## Band gap, volume per atom and density computed for crystals of space group Pmm2 that contain oxygen

For 10 crystals of space group Pmm2 that contain oxygen, band gap, volume per atom and density were computed at the r2SCAN+rVV10 level with the unnamed code, as listed below.

| crystal | band gap (eV) | volume per atom (Å³) | density (g/cm³) |
|---|---|---|---|
| MgGe4SnO6 | 0.6 | 14.86 | 4.929 |
| MgGeSn4O6 | 0.3 | 16.54 | 5.586 |
| Sr2NbBiO6 | 1.5 | 16.51 | 5.763 |
| TiTaMo2O8 | 0.0 | 11.48 | 6.613 |
| Sr2TaBiO6 | 2.0 | 16.47 | 6.667 |
| HfNb2GeO8 | 0.0 | 10.65 | 7.338 |
| NbPb2BiO6 | 1.6 | 16.53 | 8.161 |
| TaPb2BiO6 | 1.6 | 16.47 | 9.077 |
| ZrHf2Pb3O9 | 2.6 | 14.25 | 9.428 |
| ZrHf3O8 | 5.0 | 11.04 | 9.463 |

A higher density tends to go with a larger band gap in this set. Compare HfNb2GeO8 with Sr2NbBiO6: density 7.338 g/cm³ and 5.763 g/cm³, band gap 0.0 eV and 1.5 eV. Here the higher density comes with the smaller band gap. Likewise, TiTaMo2O8 has a higher density than MgGe4SnO6, with 6.613 g/cm³ against 4.929 g/cm³, but a smaller band gap, with 0.0 eV against 0.6 eV. With densities of 9.428 g/cm³ and 9.463 g/cm³, ZrHf2Pb3O9 and ZrHf3O8 are almost equal in density, while their band gaps of 2.6 eV and 5.0 eV differ clearly.